# Calculated reflectance at 589 nm and extinction coefficient at 589 nm of crystals that contain indium

We calculate the reflectance at 589 nm and extinction coefficient at 589 nm of 10 crystals that contain indium with r2SCAN (shifted to the HSE06 gap), using VASP, and collect the results in the table below.

```
crystal       structure  reflectance at 589 nm (%)  extinction coefficient at 589 nm
MgZnGa2In2O8         Pm                          9                              0.00
In2O3              R-3c                         12                              0.00
GaInAg2S4         I-42m                         20                              0.18
Ga4InAg3S8         P4/m                         21                              0.55
In4Cu4Se5S3        Imm2                         26                              0.45
In4Cu4Se7S         Imm2                         27                              0.51
AlGa4In3P8           Pm                         28                              0.04
AlGa4In3As8          Pm                         32                              0.26
In3Os          P4_2/mnm                         42                              1.01
ZnIn2SnSb4        I-42m                         42                              1.53
```

The 5 crystals that contain gallium have a mean extinction coefficient at 589 nm of 0.21. The others average 0.70. You can see a tendency for the extinction coefficient at 589 nm to be higher where the reflectance at 589 nm is higher.

The tendency breaks for AlGa4In3P8 and Ga4InAg3S8. With 28 % against 21 %, the reflectance at 589 nm of AlGa4In3P8 is higher, yet its extinction coefficient at 589 nm (0.04) is lower than that of Ga4InAg3S8 (0.55). The trend also fails for AlGa4In3As8 and In4Cu4Se7S. Here AlGa4In3As8 reaches a higher reflectance at 589 nm than In4Cu4Se7S does (32 % and 27 %), while the extinction coefficient at 589 nm of AlGa4In3As8 is lower than that of In4Cu4Se7S (0.26 and 0.51).